The table holds calculated minimum direct gaps. It covers 10 crystals of space group P4/mmm. The calculations used PBE in CP2K. A relaxation with PBEsol preceded these calculations. The mass column needs no calculation. The formula fixes it.

```
crystal    minimum direct gap (eV)  mean atomic mass (u)
Ag4BN2Cl                     0.289                  63.2
YAl2InN4                     0.918                  39.2
BaTi2PbO6                    1.892                  53.6
RbLiTa2O6                    2.300                  55.0
Ba2YTaO6                     2.595                  64.1
LaYAl2O6                     3.481                  37.8
BaZr2PbO6                    3.567                  62.3
Ba2ZrHfO6                    3.591                  64.0
BaHf2PbO6                    3.707                  79.8
NaLiCl2                      5.630                  25.2
```

In this table the mean atomic mass and the minimum direct gap show no clear relation.